Computed values of density of states near the Fermi level, outward shift of the neighbours and defect formation energy for point defects in crystals that contain nickel

In the table that follows, 15 point defects in crystals that contain nickel are listed together with their density of states near the Fermi level, outward shift of the neighbours and defect formation energy, as calculated with PBE in the unnamed plane-wave code.

```
crystal	crystal structure	defect	DOS within 0.4 eV of the Fermi level (states/eV per atom)	mean outward shift of neighbours (Å)	defect formation energy (eV)
Hf6NiSb2	P-62m	Sb vacancy, cell of 26 atoms	0.83	-0.046	3.9
NiMoP2	P6_3/mmc	Mo-on-P antisite, cell of 32 atoms	0.39	0.167	3.7
NiPdSi2	Pmn2_1	Si-on-Ni antisite, cell of 32 atoms	0.35	0.072	2.5
Al4Ni3	C2/m	Ni-on-Al antisite (site 2 of 2), cell of 35 atoms	0.56	0.020	2.4
NiPtSi2	Pmn2_1	Pt vacancy, cell of 31 atoms	0.29	-0.110	2.0
YNi5	P6/mmm	Ni vacancy (8-fold site), cell of 35 atoms	1.15	-0.031	1.7
Fe2Ni3	R-3m	Fe vacancy, cell of 34 atoms	1.25	-0.033	1.7
Cd3Ni3Au2	Pmmm	Au vacancy (next to 4 Cd and 8 Ni), cell of 31 atoms	0.65	-0.050	1.3
TiAlNi2	Heusler	Al-on-Ni antisite, cell of 32 atoms	0.74	0.082	0.9
LaYNi2C4	Pmm2	La-on-Y antisite, cell of 32 atoms	0.37	0.075	0.3
Fe2CoNiB4	Pm	Fe-on-Ni antisite, cell of 32 atoms	0.62	-0.023	0.0
CoNiSi4	Imma	Co-on-Ni antisite (site 1 of 2), cell of 24 atoms	0.24	-0.027	-0.2
Ni4Si3Ge	Pm	Si-on-Ge antisite, cell of 32 atoms	0.31	-0.045	-0.4
AlNi	R-3m	Ni-on-Al antisite, cell of 32 atoms	0.57	-0.038	-0.5
MnCoNi6	P4/mmm	Mn-on-Co antisite, cell of 32 atoms	1.12	0.027	-0.5
```

The values of the outward shift of the neighbours are scattered without apparent order when they are set against the defect formation energy. Energies are given for neutral defects. The pure elements serve as the reservoirs with which atoms are exchanged.